Table of band gap and mean nearest-neighbour distance, calculated with r2SCAN-L in VASP 6.6.1, covering 10 crystals of space group I-4m2. The mean atomic mass is not a calculated result but follows from the formula.

| crystal | band gap (eV) | mean nearest-neighbour distance (Å) | mean atomic mass (u) |
|---|---|---|---|
| In2CuAsSe2 | 0.000 | 2.540 | 87.67 |
| In3AsN2 | 0.000 | 2.279 | 74.57 |
| Zn4CdSe3S2 | 1.521 | 2.418 | 67.50 |
| Ga3AsN2 | 0.000 | 2.078 | 52.02 |
| Mg4CdSe3S2 | 2.450 | 2.506 | 51.07 |
| Hf2SiGeO8 | 5.096 | 1.759 | 48.81 |
| SiGeSn2O8 | 1.964 | 1.760 | 38.84 |
| Zr2SiGeO8 | 4.773 | 1.764 | 34.26 |
| Al3AsN2 | 0.000 | 2.018 | 30.65 |
| Ti2SiGeO8 | 2.741 | 1.734 | 27.04 |

The mean atomic mass broadly follows the mean nearest-neighbour distance: a larger mean nearest-neighbour distance usually comes with a higher mean atomic mass. Compare Al3AsN2 with Hf2SiGeO8: Al3AsN2 has the larger mean nearest-neighbour distance (2.018 Å against 1.759 Å) but the lower mean atomic mass (30.65 u against 48.81 u). A further case: mean nearest-neighbour distance is 2.506 Å for Mg4CdSe3S2 and 2.279 Å for In3AsN2, so Mg4CdSe3S2 has the larger mean nearest-neighbour distance. Even so, the mean atomic mass of Mg4CdSe3S2 (51.07 u) is lower than that of In3AsN2 (74.57 u). Replacing one element by the next one down its group raises the mean nearest-neighbour distance each time: Al3AsN2 2.018 Å, Ga3AsN2 2.078 Å, In3AsN2 2.279 Å.